Change in volume per atom, distance to the site's neighbours and maximum atomic spin moment of point defects in crystals that contain nitrogen

The table below lists change in volume per atom, distance to the site's neighbours and maximum atomic spin moment for 15 point defects in crystals that contain nitrogen, calculated with r2SCAN in VASP.

| crystal | crystal structure | defect | change in volume (%) | mean distance to neighbours (Å) | max. spin moment of an atom (μB) |
|---|---|---|---|---|---|
| HfN | rock salt | Mn-doped, cell of 32 atoms | -0.3 | 2.270 | 4.184 |
| Ga3InN4 | P3m1 | 16.7% Mn | 0.6 | 1.993 | 3.797 |
| Ti3CrN4 | Pm-3m | 12.5% Cl | 8.9 | 2.377 | 2.985 |
| Si3Ge2SnN8 | Pm | Cr-doped, cell of 28 atoms | 0.4 | 1.850 | 1.896 |
| Li3N | P6/mmm | C-doped, cell of 32 atoms | 2.5 | 2.116 | 0.320 |
| AlN | P6_3/mmc | C-doped, cell of 48 atoms | 0.8 | 2.014 | 0.294 |
| Al2B3N5 | R3m | Pb-doped, cell of 40 atoms | 3.7 | 2.128 | 0.283 |
| SiGeN2O | Cm | Sb-doped, cell of 35 atoms | 2.2 | 2.043 | 0.234 |
| YScInN3 | I4mm | Si-doped, cell of 30 atoms | 6.4 | 2.604 | 0.225 |
| Zr3Si3N8 | R3 | C-doped, cell of 28 atoms | 0.1 | 2.093 | 0.205 |
| Al3B5N8 | Cm | Ge-doped, cell of 32 atoms | 0.6 | 1.884 | 0.186 |
| Si3Sn3N8 | P-6 | In-doped, cell of 28 atoms | 4.6 | 2.082 | 0.180 |
| ZnN2O6 | Pa-3 | Ge-doped, cell of 36 atoms | 4.2 | 1.688 | 0.120 |
| NaNO3 | R-3c | Cd-doped, cell of 40 atoms | 0.1 | 2.336 | 0.079 |
| Si5GeN8 | I-4 | 10% Al | 1.5 | 1.877 | 0.069 |

Of all entries, Mn-doped HfN has the largest maximum atomic spin moment (4.184 μB) and Si5GeN8 with 10% Al the smallest (0.069 μB). The maximum atomic spin moment does not follow the distance to the site's neighbours in any evident way here. Although Ga3InN4 with 16.7% Mn and C-doped AlN are close in distance to the site's neighbours, at 1.993 Å and 2.014 Å, their maximum atomic spin moment is 3.797 μB and 0.294 μB respectively.